This table holds ionisation energy and band gap of 14 films with (10-10) faces. None of it is measured. I calculated everything with PBE in VASP 6.6.1.

| crystal | crystal structure | film | ionisation energy (eV) | band gap (eV) |
|---|---|---|---|---|
| CdS(10-10) | wurtzite | 7.3 Å | 5.963 | 1.62 |
| ScInO3(10-10) | P6_3/mmc | 12.0 Å | 5.417 | 1.40 |
| MgCd2Se3(10-10) | P6_3mc | 3.8 Å | 5.730 | 2.02 |
| GaInS3(10-10) | R32 | 5.6 Å | 6.361 | 1.94 |
| Al5InN6(10-10) | P31m | 9.6 Å | 6.014 | 2.36 |
| AlInO3(10-10) | P6_3/mmc | 11.4 Å | 5.561 | 1.19 |
| Mg5ZnO6(10-10) | P31m | 5.0 Å | 5.268 | 2.45 |
| BaLiBi(10-10) | P-62m | 21.8 Å | 2.607 | 0.43 |
| Li3YBi2(10-10) | P-3m1 | 8.1 Å | 3.554 | 0.24 |
| LiCl(10-10) | wurtzite | 13.6 Å | 7.479 | 5.76 |
| AlInSe3(10-10) | R32 | 3.9 Å | 5.864 | 1.32 |
| Zn4TeS3(10-10) | – | 13 Å, Te at the surface | 4.442 | 0.76 |
| Si(10-10) | P6_3/mmc | 6.7 Å, H-capped | 4.721 | 1.08 |
| CuI(10-10) | wurtzite | 3.7 Å | 4.672 | 1.73 |

Of all entries, LiCl(10-10) has the highest ionisation energy (7.479 eV) and BaLiBi(10-10) the lowest (2.607 eV). Where the band gap is larger, the ionisation energy is mostly higher as well.

Mg5ZnO6(10-10) and CdS(10-10) go against this. Mg5ZnO6(10-10) has the larger band gap (2.45 eV against 1.62 eV), yet its ionisation energy is lower: 5.268 eV against 5.963 eV. I also find CuI(10-10) and AlInO3(10-10) out of line. With 1.73 eV for CuI(10-10) and 1.19 eV for AlInO3(10-10), CuI(10-10) has the larger band gap. Its ionisation energy, 4.672 eV, is still lower than that of AlInO3(10-10), 5.561 eV.